# Calculated band gaps: crystals of space group I-4

The table below collects the band gaps for 8 crystals of space group I-4, computed with HSE06@PBE in GPAW 26.7.0. One thing to keep in mind is that the structures were relaxed beforehand with a different method, PBE. One column doesn't come from the calculations at all. The mean atomic mass follows directly from each formula.

\begin{tabular}{lrr}
\hline
crystal & mean atomic mass (u) & band gap (eV) \\
\hline
GaInAg2S4 & 66.07 & 1.661 \\
ZnGa2Se4 & 74.39 & 2.207 \\
Li2ZnSnS4 & 40.78 & 3.154 \\
Li2CdSiTe4 & 83.10 & 2.340 \\
ZnAl2Se4 & 62.18 & 3.033 \\
ZnIn2Se4 & 87.27 & 1.702 \\
ZnAlGaSe4 & 68.28 & 2.699 \\
BeSO4 & 17.51 & 8.907 \\
\hline
\end{tabular}

On the whole, mean atomic mass and band gap pull in opposite directions, in the sense that crystals whose mean atomic mass is higher mostly have a smaller band gap. Take Li2CdSiTe4 and GaInAg2S4, though. The mean atomic mass of Li2CdSiTe4 is higher, 83.10 u to 66.07 u, but its band gap, at 2.340 eV, is larger than the 1.661 eV of GaInAg2S4. Swap one element for the next one down its group, keep the rest, and the band gap decreases at every step: ZnAl2Se4 3.033 eV, ZnGa2Se4 2.207 eV, ZnIn2Se4 1.702 eV.